Point defects in crystals that contain molybdenum compared by gap between filled and empty levels, maximum shift of a host atom and outward shift of the neighbours

For 12 point defects in crystals that contain molybdenum, gap between filled and empty levels, maximum shift of a host atom and outward shift of the neighbours were computed using rVV10 in the unnamed code, and the results are collected below.

```
crystal     crystal structure                                                                         defect  gap between filled and empty levels (eV)  max. shift of a host atom (Å)  mean outward shift of neighbours (Å)
WMo3Te5S3                  Cm                                     Mo vacancy (site 3 of 3), cell of 23 atoms                                      0.14                           1.88                                 -0.13
Mo2Te3Se                 P3m1                                     Te vacancy (site 1 of 3), cell of 23 atoms                                      0.18                           0.12                                 -0.10
W3MoSe8                  Imm2                                     Se vacancy (site 2 of 4), cell of 23 atoms                                      0.57                           0.11                                 -0.09
WMoTe4                   C2/m                                                   Mo vacancy, cell of 23 atoms                                      0.08                           0.22                                 -0.06
Mo4Te5Se3                  Cm                                     Se vacancy (site 2 of 3), cell of 23 atoms                                      0.16                           0.09                                 -0.06
WMoSe3S                Pmn2_1                                     Se vacancy (site 3 of 3), cell of 23 atoms                                      0.31                           0.07                                 -0.06
W2Mo2Se3S5               P3m1                                      S vacancy (site 4 of 5), cell of 35 atoms                                      0.23                           0.05                                 -0.05
W3MoS8                  P-6m2                                      S vacancy (site 2 of 4), cell of 47 atoms                                      0.41                           0.06                                 -0.05
WMo3Te8                  Imm2                               W-on-Mo antisite (site 2 of 2), cell of 24 atoms                                      0.72                           0.01                                  0.00
WMoTe2Se2               P-6m2                                             W-on-Mo antisite, cell of 24 atoms                                      0.65                           0.00                                  0.00
WMoTe3S                  P3m1                                              S-on-W antisite, cell of 24 atoms                                      0.00                           0.29                                  0.14
WMoSe2S2                 P3m1  Se-on-Mo antisite, −1.5% biaxial strain in the (0001) plane, cell of 24 atoms                                      0.08                           0.24                                  0.17
```

The gap between filled and empty levels ranges from 0.00 eV for the S-on-W antisite in WMoTe3S to 0.72 eV for the W-on-Mo antisite in WMo3Te8. Crystals with a larger gap between filled and empty levels mostly have a smaller maximum shift of a host atom, though not in every case. The Se vacancy in W3MoSe8 and the S vacancy in W2Mo2Se3S5 go against this: the Se vacancy in W3MoSe8 has the larger gap between filled and empty levels (0.57 eV against 0.23 eV), yet its maximum shift of a host atom is larger, 0.11 Å against 0.05 Å.